Calculated values of band gaps for 20 crystals that contain indium follow. Method: PW91, program: FLEUR. Structures were relaxed beforehand with PBEsol. Unlike the other columns, mean atomic mass follows directly from the formula.

```
crystal,band gap (eV),mean atomic mass (u)
InAu2HgSn (P-6m2),0.000,165.6
LaMn4In8 (I4/mmm),0.000,98.2
InSn (C2/m),0.000,116.8
InAuPd3 (Cm),0.000,126.2
Sc3InB (Pm-3m),0.000,52.1
InCuPd2 (P-6m2),0.000,97.8
InCoCu (P6_3/mmc),0.000,79.1
YIn3 (Cu3Au type),0.000,108.3
GaInSb2 (P3m1),0.000,107.0
InTlS2 (P6_3/mmc),0.215,95.8
GaInCu2O4 (P2/m),0.586,47.0
GaIn3P4 (P-43m),0.807,67.3
YSc4InN6 (C2/m),0.820,39.0
InBN2 (P3m1),0.840,38.4
Sc5In2N7 (C2/m),0.910,39.5
Sc2InN3 (P-3m1),1.043,41.1
AlInAsP (Pmm2),1.070,61.9
Sc3AlInN5 (Imm2),1.094,34.7
LuScInN3 (Imm2),1.130,62.8
InAlN2 (R-3m),2.003,42.5
```

3 entries contain aluminium. Their band gap averages 1.389 eV, compared with 0.374 eV for the others. As a rule, the entries with higher mean atomic masses show smaller band gaps. LuScInN3 and YSc4InN6 go against this: LuScInN3 has the higher mean atomic mass (62.8 u against 39.0 u), yet its band gap is larger, 1.130 eV against 0.820 eV. The band gaps here come from PW91, which usually gives values smaller than those measured. Some of these crystals exist only on paper, and calculations of this kind do not show which of them can be made.